### Table of minimum direct gaps: crystals that contain cadmium

For 14 crystals that contain cadmium, the minimum direct gaps below were computed with TASK using GPAW 26.7.0. Each structure was first relaxed with r2SCAN. The mean atomic mass is not a calculated result but follows from the formula.

\begin{tabular}{lrrr}
\hline
crystal & structure & minimum direct gap (eV) & mean atomic mass (u) \\
\hline
MgHfCdGeO6 & R3 & 4.710 & 48.4 \\
Mg5CdO6 & P4/mmm & 4.713 & 27.5 \\
Zn3CdTe4 & Pmm2 & 2.320 & 102.4 \\
CdCuAgSnSe4 & I-4 & 0.373 & 89.8 \\
CdTe & wurtzite & 1.961 & 120.0 \\
Ga2CdSiAs4 & I-42m & 1.341 & 72.5 \\
CdS & wurtzite & 2.668 & 72.2 \\
Zn2Cd2Te3Se & P3m1 & 1.414 & 102.2 \\
BeCdSeS & Pmm2 & 2.970 & 58.1 \\
Cd2SiGeN4 & I-4 & 2.584 & 47.7 \\
CdS & zinc blende & 2.553 & 72.2 \\
Cd3TeS2 & I-4m2 & 1.888 & 88.2 \\
Zn3CdSe4 & Pmm2 & 2.484 & 78.1 \\
LiCdSb & P6\_3mc & 0.973 & 80.4 \\
\hline
\end{tabular}

The minimum direct gap mostly falls as the mean atomic mass rises: a higher mean atomic mass tends to come with a smaller minimum direct gap. Compare Zn3CdTe4 and Ga2CdSiAs4: the mean atomic mass is 102.4 u against 72.5 u, so higher for Zn3CdTe4, but the minimum direct gap of Zn3CdTe4, 2.320 eV, is larger than the 1.341 eV of Ga2CdSiAs4. Of all entries, Mg5CdO6 has the largest minimum direct gap, at 4.713 eV, while CdCuAgSnSe4 has the smallest, at 0.373 eV.